For 7 films that contain oxygen I computed the minimum direct gap and electron affinity with PBEsol in Quantum ESPRESSO 7.5. The table gives the results. The calculations start from structures previously relaxed with r2SCAN.

```
crystal       crystal structure    film  minimum direct gap (eV)  electron affinity (eV)
Li2O(111)          antifluorite   5.3 Å                      2.9                   1.011
NaCNO(11-20)                R3m   5.2 Å                      4.4                   1.548
Al2O3(100)                 C2/m  17.4 Å                      4.6                   2.422
NaNO2(110)                 Imm2  15.2 Å                      2.4                   3.329
TiO2(010)                  Pbcn   8.4 Å                      2.6                   4.522
SiO2(110)                C222_1  13.2 Å                      1.8                   4.537
HfSiO4(010)                Cmmm  13.1 Å                      1.7                   5.490
```

In general, where the minimum direct gap is larger, the electron affinity tends to be smaller. This does not hold for Al2O3(100) and Li2O(111). With 4.6 eV against 2.9 eV, Al2O3(100) has the larger minimum direct gap, yet its electron affinity is larger: 2.422 eV against 1.011 eV. The largest electron affinity I found is that of HfSiO4(010) (5.490 eV). The smallest electron affinity is that of Li2O(111) (1.011 eV).